**Work function, density of states near the Fermi level and surface energy of films with (110) faces that contain silicon**

Listed below are 10 films with (110) faces that contain silicon, each with its work function, density of states near the Fermi level and surface energy, all calculated with PBE as implemented in VASP.

<table>
<tr><th>crystal</th><th>crystal structure</th><th>film</th><th>work function (eV)</th><th>DOS within 0.2 eV of the Fermi level (states/eV per atom)</th><th>surface energy (J/m²)</th></tr>
<tr><td>LaNiSi(110)</td><td>I4_1md</td><td>4.4 Å</td><td>3.005</td><td>0.87</td><td>1.120</td></tr>
<tr><td>La2CuSi(110)</td><td>P4/mmm</td><td>7.7 Å</td><td>3.245</td><td>0.94</td><td>0.726</td></tr>
<tr><td>HfTaSi(110)</td><td>Fmmm</td><td>4.5 Å</td><td>3.963</td><td>0.75</td><td>2.181</td></tr>
<tr><td>MoSi2(110)</td><td>I4/mmm</td><td>6.8 Å</td><td>4.165</td><td>0.55</td><td>2.140</td></tr>
<tr><td>WMoSi4(110)</td><td>P4/mmm</td><td>9.1 Å</td><td>4.291</td><td>0.48</td><td>2.213</td></tr>
<tr><td>WSiGe(110)</td><td>I4mm</td><td>13.9 Å</td><td>4.359</td><td>0.57</td><td>1.949</td></tr>
<tr><td>NiSi2(110)</td><td>fluorite</td><td>7.7 Å</td><td>4.604</td><td>0.27</td><td>1.083</td></tr>
<tr><td>CoPdSiGe(110)</td><td>P4mm</td><td>7.0 Å</td><td>4.647</td><td>0.67</td><td>0.833</td></tr>
<tr><td>NiPtSi(110)</td><td>I-4m2</td><td>5.9 Å</td><td>4.852</td><td>0.31</td><td>1.401</td></tr>
<tr><td>CoNiSi4(110)</td><td>I4_1/amd</td><td>7.6 Å</td><td>4.956</td><td>0.40</td><td>1.497</td></tr>
</table>

WMoSi4(110) stands at the upper end of the range, with a surface energy of 2.213 J/m², and La2CuSi(110) at the lower end, with 0.726 J/m². In these data, knowledge of the surface energy gives little indication of the density of states near the Fermi level. A similar surface energy does not guarantee a similar density of states near the Fermi level: HfTaSi(110) and WMoSi4(110), at 2.181 J/m² and 2.213 J/m², have a density of states near the Fermi level of 0.75 states/eV per atom and 0.48 states/eV per atom respectively.